Below are the mean nearest-neighbour distance, density of states near the Fermi level and Fermi velocity of 10 crystals of two elements. The calculations used RPBE as implemented in VASP.

| crystal | structure | mean nearest-neighbour distance (Å) | DOS within 0.2 eV of the Fermi level (states/eV per atom) | mean Fermi velocity (×10⁵ m/s) |
|---|---|---|---|---|
| VC | rock salt | 2.0906 | 0.6 | 4.5 |
| RhMo | P4/mmm | 2.7568 | 0.6 | 6.8 |
| SrB2 | P6/mmm | 2.2684 | 0.5 | 3.9 |
| YS | rock salt | 2.7856 | 0.5 | 8.4 |
| TiN | rock salt | 2.1382 | 0.4 | 6.8 |
| AlCu | P4/nmm | 2.5772 | 0.3 | 8.7 |
| GePb | zinc blende | 2.8264 | 0.2 | 7.5 |
| ScBi | rock salt | 3.0505 | 0.2 | 5.9 |
| ZrOs | CsCl type | 2.8566 | 0.2 | 8.9 |
| ScSb | rock salt | 2.9747 | 0.2 | 6.3 |

The mean nearest-neighbour distance ranges from 2.0906 Å for VC to 3.0505 Å for ScBi. There is a tendency for the density of states near the Fermi level to be lower when the mean nearest-neighbour distance is larger. RhMo and TiN go against this tendency. RhMo has the larger mean nearest-neighbour distance (2.7568 Å against 2.1382 Å), yet its density of states near the Fermi level is higher: 0.6 states/eV per atom against 0.4 states/eV per atom. YS is another exception: it has the larger mean nearest-neighbour distance (2.7856 Å against 2.5772 Å for AlCu), yet its density of states near the Fermi level is higher (0.5 states/eV per atom against 0.3 states/eV per atom).